Results for crystals that contain iodine: density, mean nearest-neighbour distance, formation energy and band gap

The table lists the density, mean nearest-neighbour distance, formation energy and band gap of 10 crystals that contain iodine, calculated with PBEsol in the unnamed code.

```
crystal      structure  density (g/cm³)  mean nearest-neighbour distance (Å)  formation energy (eV/atom)  band gap (eV)
LaI          NiAs type              7.1                                 3.27                      −1.327           0.00
Cs2Pb2I3Br3       Pmmm              4.8                                 3.24                      −1.277           1.11
CaHgI3             R3c              5.4                                 3.14                      −1.109           0.00
Bi4SbIO4          C2/m              9.4                                 2.50                      −0.904           0.00
RbTlPb2I6       P4/mmm              5.1                                 3.34                      −0.857           1.31
RbAg2I3           Cmcm              5.1                                 2.97                      −0.793           2.09
In2ICl            C2/m              5.2                                 3.01                      −0.694           0.98
AgAuI2            P3m1              7.0                                 2.77                      −0.188           0.15
Ag2AuI3          P-3m1              8.3                                 2.97                      −0.171           0.00
VCuHI2            P2/m              6.0                                 2.36                       0.049           0.00
```

The density mostly fell as the band gap rose across the table. An exception appeared between AgAuI2 and CaHgI3. The band gap was 0.15 eV for AgAuI2 and 0.00 eV for CaHgI3, but the density was 7.0 g/cm³ and 5.4 g/cm³, so the density of AgAuI2 was higher.